Data: maximum zone-centre phonon frequency without LO shift and effective hole mass of crystals that contain boron

11 crystals that contain boron, maximum zone-centre phonon frequency without LO shift and effective hole mass. All values calculated with r2SCAN in VASP.

```json
[
  {"crystal": "In3BAs2P2 (Pmm2)", "max. phonon at Γ, no LO shift (cm⁻¹)": 584.7, "hole mass (mₑ)": 0.08},
  {"crystal": "GaBSbAs (R3m)", "max. phonon at Γ, no LO shift (cm⁻¹)": 611.1, "hole mass (mₑ)": 0.16},
  {"crystal": "BAs (zinc blende)", "max. phonon at Γ, no LO shift (cm⁻¹)": 699.3, "hole mass (mₑ)": 0.22},
  {"crystal": "GaBAsP (R3m)", "max. phonon at Γ, no LO shift (cm⁻¹)": 715.6, "hole mass (mₑ)": 0.22},
  {"crystal": "B3As2P (Imm2)", "max. phonon at Γ, no LO shift (cm⁻¹)": 780.0, "hole mass (mₑ)": 0.24},
  {"crystal": "B3AsP2 (I-4m2)", "max. phonon at Γ, no LO shift (cm⁻¹)": 793.0, "hole mass (mₑ)": 0.25},
  {"crystal": "B2PN (R3m)", "max. phonon at Γ, no LO shift (cm⁻¹)": 987.4, "hole mass (mₑ)": 0.29},
  {"crystal": "InBN2 (R3m)", "max. phonon at Γ, no LO shift (cm⁻¹)": 1162.5, "hole mass (mₑ)": 0.36},
  {"crystal": "InBN2 (P3m1)", "max. phonon at Γ, no LO shift (cm⁻¹)": 1147.9, "hole mass (mₑ)": 0.42},
  {"crystal": "Sc2BN3 (P-3m1)", "max. phonon at Γ, no LO shift (cm⁻¹)": 765.8, "hole mass (mₑ)": 0.45},
  {"crystal": "BN (zinc blende)", "max. phonon at Γ, no LO shift (cm⁻¹)": 1040.5, "hole mass (mₑ)": 0.50}
]
```

The table shows a tendency toward a larger effective hole mass in crystals with a higher maximum zone-centre phonon frequency without LO shift. Compare B2PN and Sc2BN3: maximum zone-centre phonon frequency without LO shift 987.4 cm⁻¹ against 765.8 cm⁻¹, effective hole mass 0.29 mₑ against 0.45 mₑ. Here the higher maximum zone-centre phonon frequency without LO shift comes with an effective hole mass that is smaller. The highest maximum zone-centre phonon frequency without LO shift belongs to InBN2 (R3m), at 1162.5 cm⁻¹. The lowest belongs to In3BAs2P2, at 584.7 cm⁻¹. Although B3As2P and Sc2BN3 are nearly equal in maximum zone-centre phonon frequency without LO shift, at 780.0 cm⁻¹ and 765.8 cm⁻¹, their effective hole mass differs clearly, at 0.24 mₑ and 0.45 mₑ.